# Calculated lattice thermal conductivity at 300 K, static permittivity, density and birefringence for crystals that contain magnesium

For 10 crystals that contain magnesium, we calculated the lattice thermal conductivity at 300 K, static permittivity, density and birefringence with PBEsol, using VASP. The results are collected in the table that follows.

| crystal | structure | lattice thermal conductivity at 300 K (W/(m K)) | static relative permittivity | density (g/cm³) | birefringence, extraordinary less ordinary index |
|---|---|---|---|---|---|
| MgO2 | Pa-3 | 35 | 6 | 3.306 | 0.0000 |
| MgS | zinc blende | 33 | 7 | 2.076 | 0.0000 |
| Mg2GeO4 | spinel | 32 | 8 | 4.365 | 0.0000 |
| MgS | wurtzite | 30 | 7 | 2.078 | 0.0295 |
| MgGa2O4 | spinel | 21 | 10 | 5.169 | 0.0000 |
| Mg3BeSe4 | P-43m | 16 | 8 | 3.502 | 0.0000 |
| MgGeO3 | R-3 | 15 | 11 | 4.922 | -0.0928 |
| Mg3Zn2O5 | R-3m | 9 | 15 | 4.956 | -0.0207 |
| CaMgC2O6 | R-3 | 7 | 8 | 2.882 | -0.1903 |
| CsMgF3 | cubic perovskite | 4 | 7 | 4.893 | 0.0000 |

There is a general tendency in the table for a higher density to go along with a higher static permittivity. Compare CsMgF3 and CaMgC2O6: the density is higher for CsMgF3 (4.893 g/cm³, against 2.882 g/cm³), while the static permittivity is lower (7, against 8).

The highest static permittivity belongs to Mg3Zn2O5 (15), while MgO2 has the lowest (6). MgGeO3 and CsMgF3 are a near match in density (4.922 g/cm³ and 4.893 g/cm³) but not in static permittivity, which is 11 for MgGeO3 and 7 for CsMgF3.